## Exercise: ionisation energy, band gap and electron affinity for a set of films that contain gallium

The ionisation energy, band gap and electron affinity of 8 films that contain gallium appear in the table that follows. They come from calculations with PBEsol, carried out in VASP 6.6.1. It should be borne in mind that the atomic positions and cell shapes come from a prior relaxation with r2SCAN.

| crystal | crystal structure | film | ionisation energy (eV) | band gap (eV) | electron affinity (eV) |
|---|---|---|---|---|---|
| InGaZnO4(11-20) | R3m | 8.2 Å | 6.035 | 1.369 | 4.67 |
| AgGaS2(110) | I-42d | 8.2 Å | 5.997 | 1.735 | 4.26 |
| Al2GaAs3(010) | Imm2 | 6.1 Å | 5.217 | 0.335 | 4.88 |
| AlGa2In2Sb5(11-20) | R3m | 4.5 Å | 4.937 | 1.109 | 3.83 |
| Al2GaInN4(100) | I-4 | 11.3 Å | 4.916 | 0.456 | 4.46 |
| Ga2SbAs(11-20) | P3m1 | 10.6 Å | 4.845 | 0.782 | 4.06 |
| GaSb(10-10) | wurtzite | 11.4 Å | 4.495 | 0.397 | 4.10 |
| SrGaSiH(11-20) | P3m1 | 8.4 Å | 3.915 | 0.503 | 3.41 |

- At one end of the range of ionisation energies stands InGaZnO4(11-20), with 6.035 eV. At the other end is SrGaSiH(11-20), with 3.915 eV.
- Crystals with a larger electron affinity tend, on the whole, to have a higher ionisation energy as well.
- This does not hold for every pair. Although the electron affinity of GaSb(10-10) (4.10 eV) is larger than that of AlGa2In2Sb5(11-20) (3.83 eV), the ionisation energy of GaSb(10-10) is lower: 4.495 eV against 4.937 eV.